### Bulk modulus and elastic constant C44 across crystals of four elements

For 15 crystals of four elements we calculated the bulk modulus and elastic constant C44 with r2SCAN in the unnamed plane-wave code, and the table collects those values. The mean atomic mass column is just worked out from the formula of each crystal.

```
crystal,bulk modulus (GPa),mean atomic mass (u),C44 (GPa)
TiNbCN (P4/mmm),301.23,41.70,177
LaLuAl2O6 (P-3m1),175.81,46.38,126
TiMnRhGe (F-43m),222.59,69.59,117
Al6Ni3PtRu2 (P4/mmm),192.35,61.27,110
Ba3ZrTi2O9 (P-3m1),173.70,49.53,108
TiVCN (P3m1),295.70,31.21,91
HfTiAsC (P4/mmm),161.96,78.32,81
Sc2Zn4FeGe2 (I4/mmm),92.43,61.39,58
Al3AsPN (P3m1),99.34,33.47,45
ZnCdSn2O4 (P4/mmm),125.17,59.90,36
YCd4AsO4 (P4/mmm),95.61,67.75,33
Al3GaIn2As6 (P3m1),67.87,69.15,31
CuSnPF (P4/mmm),77.24,58.06,23
MgZn5Te5S (P3m1),49.36,85.11,17
CaCoNiSn2 (I-4m2),74.52,79.02,16
```

Now compare bulk modulus with elastic constant C44: crystals with a higher bulk modulus mostly have a higher elastic constant C44 too. Not every crystal fits, though. TiVCN has a bulk modulus of 295.70 GPa against 175.81 GPa for LaLuAl2O6, but its elastic constant C44, at 91 GPa, is lower than the 126 GPa of LaLuAl2O6. Compare TiNbCN and TiVCN. Their bulk modulus is nearly the same, 301.23 GPa and 295.70 GPa, but their elastic constant C44 differs clearly, 177 GPa against 91 GPa.